## Calculated band gap, electron affinity and ionisation energy of films with (001) faces that contain oxygen

This table summarises the band gap, electron affinity and ionisation energy of 8 films with (001) faces that contain oxygen. The values are not measured but were calculated with PBE in GPAW 26.7.0.

```
crystal,crystal structure,film,band gap (eV),electron affinity (eV),ionisation energy (eV)
Sr3Ca2O5(001),–,"13 Å, Ca at the surface",2.829,1.4,4.25
HfO2(001),rutile,4.8 Å,2.517,2.2,4.76
CaWO4(001),I4_1/a,5.8 Å,4.228,3.3,7.52
GeO2(001),P4_32_12,9.1 Å,1.935,6.1,8.08
TiO2(001),Pbcn,4.9 Å,2.531,4.5,6.99
HfSnO4(001),P2/c,7.9 Å,2.145,3.8,5.94
AlInO3(001),C2/m,5.9 Å,1.056,5.4,6.45
ZrHfO4(001),P2_1,15.9 Å,2.695,1.6,4.31
```

The electron affinity ranges from 1.4 eV for Sr3Ca2O5(001) to 6.1 eV for GeO2(001). The ionisation energy and the electron affinity rise together in most cases, though not in every pair of crystals. CaWO4(001) departs from this tendency. Its ionisation energy is higher than that of AlInO3(001) (7.52 eV against 6.45 eV), yet its electron affinity is smaller (3.3 eV against 5.4 eV).